For 16 crystals that contain oxygen, the band gaps were computed with VASP using r2SCAN+rVV10. The values are collected in the table below. The crystal structures had been relaxed beforehand with PBEsol. The column for mean atomic mass stands apart from the others, being derived from the formula rather than calculated.

| crystal | structure | band gap (eV) | mean atomic mass (u) |
|---|---|---|---|
| Bi2SO2 | P-3m1 | 2.0 | 96 |
| SrIrPb2O6 | Fm-3m | 0.0 | 79 |
| LuTaO4 | I-4m2 | 3.2 | 70 |
| PbSeO3 | P2_1/m | 3.3 | 67 |
| La2O3 | P-3m1 | 4.2 | 65 |
| ReW2O9 | P-3m1 | 0.0 | 58 |
| ZrHfO4 | Pmmm | 4.1 | 56 |
| ZnCdO2 | Pmc2_1 | 0.4 | 52 |
| LaTiAgO4 | I4mm | 1.9 | 51 |
| ScTaO4 | P2/c | 4.6 | 48 |
| BaCaZr2O6 | Amm2 | 3.9 | 46 |
| ZrNb2MoO8 | Pmm2 | 0.0 | 42 |
| Sr2ZrTiO6 | P4/mmm | 2.2 | 41 |
| Ca6SiGeO2 | Imm2 | 0.3 | 37 |
| BaCaTi2O6 | Pmm2 | 2.4 | 37 |
| TiGeO3 | R-3 | 1.3 | 34 |

The mean atomic mass gives little indication of the band gap here.

Whether every crystal listed here can actually be made is not something such calculations reveal, and some are known only on paper.